Here we give the Poisson's ratio and Young's modulus of 15 crystals that contain nitrogen. The values come from r2SCAN+D3(BJ) calculations in the unnamed plane-wave code. The mean atomic mass is not a calculated result. It follows from the formula.

```
crystal        structure  Poisson's ratio  mean atomic mass (u)  Young's modulus (GPa)
Sr6GaN5         P6_3/mcm             0.30                 55.46                   83.6
ScInN2              R-3m             0.25                 46.95                  304.7
Sc3GaIn2N6            R3             0.34                 43.19                  142.2
YSc2GaN4          I4/mmm             0.23                 38.07                  321.4
ScGaN2              P3m1             0.33                 35.67                  166.0
YSc2AlN4          I4/mmm             0.21                 32.73                  359.2
AsNF2             Cmc2_1             0.34                 31.73                   15.6
Ca6GaN5         P6_3/mcm             0.31                 31.69                   94.0
MgGeN2              P3m1             0.27                 31.24                  202.5
ScN            rock salt             0.19                 29.48                  411.7
Sc4CN3             Pm-3m             0.21                 29.23                  354.0
Sc4C3N             Pm-3m             0.27                 28.73                  240.0
Sc2AlN3             Immm             0.20                 26.49                  408.2
PNF2              Cmc2_1             0.30                 20.74                   19.8
CuH12C4N20Cl2       P4nc             0.29                 12.17                   28.0
```

The Young's modulus ranges from 15.6 GPa for AsNF2 to 411.7 GPa for ScN. The table shows a trend. When the Young's modulus is higher, the Poisson's ratio is mostly lower. Among the departures from this tendency is Sc3GaIn2N6. Its Young's modulus of 142.2 GPa exceeds the 19.8 GPa of PNF2, whereas its Poisson's ratio (0.34) is higher than the 0.30 found for PNF2.